Minimum direct gap and lattice parameter a across a set of crystals of space group Pa-3

For 6 crystals of space group Pa-3, we calculated the minimum direct gap and lattice parameter a with LDA, running VASP 6.6.1. Here is what came out.

| crystal | minimum direct gap (eV) | a (Å) |
|---|---|---|
| MgF2 | 7.114 | 4.86 |
| MgO2 | 4.125 | 4.78 |
| MgH2 | 3.235 | 4.73 |
| InHO2 | 1.890 | 5.28 |
| HfS2 | 0.441 | 6.18 |
| AlAs | 0.354 | 6.90 |

The minimum direct gap is largest for MgF2 and smallest for AlAs, with values of 7.114 eV and 0.354 eV. Where the minimum direct gap is larger, the lattice parameter a is usually smaller. Compare MgF2 with MgH2. The minimum direct gap is larger for MgF2 (7.114 eV against 3.235 eV), but the lattice parameter a of MgF2 is larger (4.86 Å against 4.73 Å). The mean minimum direct gap is 4.825 eV among the 3 crystals that contain magnesium and 0.895 eV among those that don't.